Each of the 9 point defects in crystals that contain tellurium below was calculated with PBE+D3(BJ) in GPAW, and the table gives the resulting change in volume per atom and distance to the site's neighbours.

| crystal | crystal structure | defect | change in volume (%) | mean distance to neighbours (Å) |
|---|---|---|---|---|
| Bi3TeSe2 | P-3m1 | 25% P | -3.333 | 2.7596 |
| Ga2TeSe | P6_3mc | Ge-doped, cell of 32 atoms | -0.662 | 2.6294 |
| GaTe | P6_3/mmc | Cd-doped, cell of 32 atoms | 0.119 | 2.7155 |
| MoTe4Br | P-1 | Bi-doped, cell of 24 atoms | 0.302 | 2.9782 |
| Y2Bi2Te3Se3 | Cm | Cl-doped, cell of 30 atoms | 0.495 | 3.1964 |
| Pt2Te2SeS | Pm | 25% As | 0.539 | 2.5585 |
| MoTeS | P-3m1 | Br-doped, cell of 24 atoms | 0.963 | 2.6072 |
| Ga4TeSe3 | P3m1 | I-doped, +2.4% biaxial strain in the (0001) plane, cell of 32 atoms | 1.443 | 2.8327 |
| HfTe2 | CdI2 type | Bi-doped, cell of 27 atoms | 3.322 | 3.0444 |

The largest change in volume per atom in the set belongs to Bi-doped HfTe2 at 3.322 %, the smallest to Bi3TeSe2 with 25% P at -3.333 %. There is no clear connection here between the change in volume per atom and the distance to the site's neighbours.